This data set holds 10 crystals of space group R32 with their effective hole mass, formation energy and mean nearest-neighbour distance, all calculated with r2SCAN using VASP 6.6.1.

\begin{tabular}{lrrr}
\hline
crystal & hole mass (mₑ) & formation energy (eV/atom) & mean nearest-neighbour distance (Å) \\
\hline
AlGaO3 & 1.518 & -2.72 & 1.89 \\
CdSiO3 & 1.300 & -2.03 & 1.89 \\
KBe2BCl2O3 & 2.074 & -2.57 & 1.78 \\
TiAl2PbO6 & 1.671 & -2.63 & 1.92 \\
BaZrAl2O6 & 1.045 & -3.21 & 1.99 \\
BaTiAl2O6 & 1.002 & -2.99 & 1.92 \\
ZrAl2PbO6 & 1.305 & -2.85 & 1.97 \\
TaNbAg2O6 & 1.775 & -2.19 & 2.08 \\
HfAl2PbO6 & 1.327 & -2.84 & 1.97 \\
LaScAl2O6 & 1.030 & -3.55 & 1.96 \\
\hline
\end{tabular}

A larger effective hole mass tended to go with a higher formation energy in this table. Not every pair followed it. AlGaO3 had a larger effective hole mass than CdSiO3 (1.518 mₑ against 1.300 mₑ), but a formation energy of -2.72 eV/atom, which was lower than the -2.03 eV/atom of CdSiO3. The series TiAl2PbO6 1.671 mₑ, ZrAl2PbO6 1.305 mₑ, HfAl2PbO6 1.327 mₑ differed in only one element, taken from successive rows of one group, yet its effective hole mass followed no single direction. At the two ends of the range of effective hole mass stood KBe2BCl2O3 with 2.074 mₑ and BaTiAl2O6 with 1.002 mₑ.